This entry records volume per atom and density of 18 crystals that contain carbon. The values were calculated with r2SCAN, using GPAW. The mean atomic mass was not calculated but followed from the formula.

\begin{tabular}{lrrrr}
\hline
crystal & structure & volume per atom (Å³) & density (g/cm³) & mean atomic mass (u) \\
\hline
Si3C & Cm & 15.2 & 2.6 & 24.1 \\
CO2 & P6\_422 & 8.0 & 3.0 & 14.7 \\
Y3CCl5 & P-62m & 23.5 & 3.6 & 50.7 \\
Si2GeC & Cmm2 & 15.2 & 3.9 & 35.2 \\
Si5Sn2C & Cmm2 & 20.4 & 4.0 & 48.7 \\
Si4SnC5 & P3m1 & 11.4 & 4.2 & 29.1 \\
Ti8Al4CN3 & P-3m1 & 13.3 & 4.3 & 34.1 \\
SiGeC6 & P-4m2 & 8.3 & 4.3 & 21.6 \\
NbSi2C3 & I-4m2 & 11.7 & 4.4 & 30.9 \\
TiCrAlC & P-3m1 & 12.3 & 4.7 & 34.7 \\
Y6AlGaC2 & Fm-3m & 23.1 & 4.7 & 65.4 \\
Si2GeSnC2 & Imm2 & 14.8 & 5.1 & 45.3 \\
MgSb2C2 & P-3m1 & 17.9 & 5.4 & 58.4 \\
Zr3TaC4 & Pm-3m & 12.5 & 8.4 & 62.8 \\
Hf3Nb3Al2C4 & P3m1 & 14.3 & 8.9 & 76.3 \\
Hf2Nb3C2N3 & Imm2 & 11.4 & 10.3 & 70.2 \\
Hf5NbC6 & C2/m & 12.3 & 11.9 & 88.1 \\
TaWSiC & R3m & 13.5 & 12.4 & 101.2 \\
\hline
\end{tabular}

- The density ranged from 2.6 g/cm³ for Si3C to 12.4 g/cm³ for TaWSiC.
- In most pairs of crystals, the one with the higher density also had the higher mean atomic mass.
- The comparison of NbSi2C3 with Y3CCl5 ran the other way. With 4.4 g/cm³ against 3.6 g/cm³, NbSi2C3 had the higher density, yet its mean atomic mass of 30.9 u was lower than the 50.7 u of Y3CCl5.
- Even though its atoms were heavier, Y3CCl5 was less dense than NbSi2C3. The reason was the larger volume per atom of Y3CCl5, 23.5 Å³ compared with 11.7 Å³, since density equals mean atomic mass over volume per atom.
- SiGeC6 and Si2GeC were a further exception: SiGeC6 had the higher density (4.3 g/cm³ against 3.9 g/cm³), yet its mean atomic mass was lower than that of Si2GeC (21.6 u against 35.2 u).
- Density is the mean atomic mass divided by the volume per atom. For Si2GeC the volume per atom was 15.2 Å³, against 8.3 Å³ for SiGeC6, which made Si2GeC less dense despite its heavier atoms.
- Crystals that contain hafnium, 3 in all, averaged 10.4 g/cm³ in density, against 5.0 g/cm³ for the remaining ones.